Calculated band gap and maximum atomic spin moment for sheets that contain nickel

Each row is one of 8 sheets that contain nickel. The columns hold the band gap and maximum atomic spin moment. We calculated them in FLEUR with PBE. The geometry of each crystal was relaxed earlier, using PBEsol.

| crystal | band gap (eV) | max. spin moment of an atom (μB) |
|---|---|---|
| CdNi2Cl6 | 1.32 | 1.473 |
| NiCl2 | 1.12 | 1.465 |
| NiSnBr4 | 0.49 | 1.411 |
| NiBr2 | 0.75 | 1.389 |
| NiIF | 0.00 | 1.345 |
| NiIBr | 0.28 | 1.310 |
| NiI2 | 0.25 | 1.248 |
| NiSe | 0.00 | 0.594 |

Among the crystals that contain iodine, 3 in all, the mean band gap is 0.18 eV. Among the others it is 0.74 eV. In most cases a larger band gap goes with a larger maximum atomic spin moment. The tendency does not always hold. For NiI2 the band gap is 0.25 eV, for NiIF it is 0.00 eV. The maximum atomic spin moment of NiI2 is 1.248 μB, which is smaller than the 1.345 μB of NiIF.